Tabulated Debye temperature, bulk modulus and elastic constant C44 of crystals that contain titanium

For 11 crystals that contain titanium, the Debye temperature, bulk modulus and elastic constant C44 were calculated with PBEsol in the unnamed code. The results are given in the following table.

```
crystal	structure	elastic Debye temperature (K)	bulk modulus (GPa)	C44 (GPa)
TiZn2PbO6	R3	437.4	168.6	54.99
HfTiC	R3m	406.8	142.7	58.18
Ti7TaC4	R3m	489.8	151.5	62.93
TiAlAg2	P4mm	335.5	121.2	70.27
TiAl2Ag	P-6m2	453.1	115.1	70.39
TiTaAlMo	P4mm	388.0	169.1	85.24
TiNbSi	P-62m	525.9	180.7	111.41
TiNiSi	P-62m	603.2	188.0	138.16
TiTa2Si2	P4/mbm	486.9	205.0	158.90
Ti2VC3	P-3m1	974.7	287.9	222.19
TiIr7	Fm-3m	459.8	357.8	286.18
```

A tendency is apparent: where the elastic constant C44 is higher, the bulk modulus is usually higher as well. One exception is TiAl2Ag, compared with TiZn2PbO6. Although the elastic constant C44 of TiAl2Ag is higher (70.39 GPa against 54.99 GPa), its bulk modulus (115.1 GPa) is lower than that of TiZn2PbO6 (168.6 GPa). Of the crystals in the table, TiIr7 has the highest bulk modulus, at 357.8 GPa, and TiAl2Ag has the lowest, at 115.1 GPa. A mean bulk modulus of 135.1 GPa is obtained for the 3 crystals that contain aluminium, against 210.3 GPa for all others.